This table covers 14 crystals of space group Cmmm that contain boron. It gives their volume per atom and formation energy, calculated with PBE. The program was VASP. Unlike the other columns, the mean atomic mass follows from the formula. PBE usually gives volumes slightly larger than measured. Densities are therefore slightly too low. Not every crystal here has been made. Calculations of this kind cannot tell which ones can be.

```
crystal      volume per atom (Å³)  formation energy (eV/atom)  mean atomic mass (u)
Zn5Co8B4                    10.14                      −0.179                  49.5
Tm2Ni3B2C4                   9.60                      −0.206                  53.1
Pr4Ni13B4                   14.13                      −0.312                  65.2
Lu5Fe2B7                    14.52                      −0.128                  75.9
V5B4C2                       8.48                      −0.546                  29.3
Ho5Mn2B2C5                  14.04                      −0.210                  72.6
Cr2AlB2                      9.47                      −0.467                  30.5
Ho2Ni3B6                    10.45                      −0.581                  51.9
Sm3Mn4Co7B4                 12.58                      −0.247                  62.6
Nd5Mn2B2C5                  15.94                      −0.003                  65.2
Tb4Fe13B4                   14.18                      −0.007                  66.9
Lu2Mn3B2P4                  13.25                      −0.530                  60.0
Er2Ni3B6                    10.37                      −0.588                  52.3
Tm2Co3B6                    10.20                      −0.570                  52.7
```

As a rule, the mean atomic mass is higher where the volume per atom is larger. The rule is not strict. Compare Ho2Ni3B6 and Tm2Ni3B2C4. The volume per atom of Ho2Ni3B6 is larger: 10.45 Å³ against 9.60 Å³. But its mean atomic mass is lower: 51.9 u against 53.1 u.